# Ionisation energy, mean nearest-neighbour distance and band gap of films that contain aluminium

The entries in the table are the ionisation energy, mean nearest-neighbour distance and band gap of 7 films that contain aluminium, computed with PBE+D3(BJ) in CP2K.

| crystal | crystal structure | film | ionisation energy (eV) | mean nearest-neighbour distance (Å) | band gap (eV) |
|---|---|---|---|---|---|
| AlAgSeS(010) | Cc | 12.5 Å | 5.9 | 2.3555 | 1.801 |
| Al2GaN3(010) | Imm2 | 14.1 Å | 5.6 | 1.8752 | 2.318 |
| Al2AsP(11-20) | R3m | 5.9 Å | 5.4 | 2.3715 | 0.338 |
| Al2GaAs2P(010) | Imm2 | 6.0 Å | 5.3 | 2.4054 | 0.444 |
| Al2GaB3P3N3(10-10) | P31m | 9.6 Å | 5.3 | 1.7201 | 1.653 |
| Al4SbAs3(10-10) | – | 14 Å, Sb at the surface | 4.4 | 2.4714 | 0.693 |
| AlGaBiAs(11-20) | R3m | 10.8 Å | 4.4 | 2.5411 | 0.229 |

There is a general tendency in the table for the band gap to be smaller when the mean nearest-neighbour distance is larger. Al4SbAs3(10-10) and Al2AsP(11-20) show that the rule can fail. The mean nearest-neighbour distance is larger for Al4SbAs3(10-10) (2.4714 Å) than for Al2AsP(11-20) (2.3715 Å), whereas the band gap is larger for Al4SbAs3(10-10) (0.693 eV) than for Al2AsP(11-20) (0.338 eV). In mean nearest-neighbour distance, AlAgSeS(010) and Al2AsP(11-20) hardly differ (2.3555 Å against 2.3715 Å). In band gap, however, they are well apart, at 1.801 eV and 0.338 eV.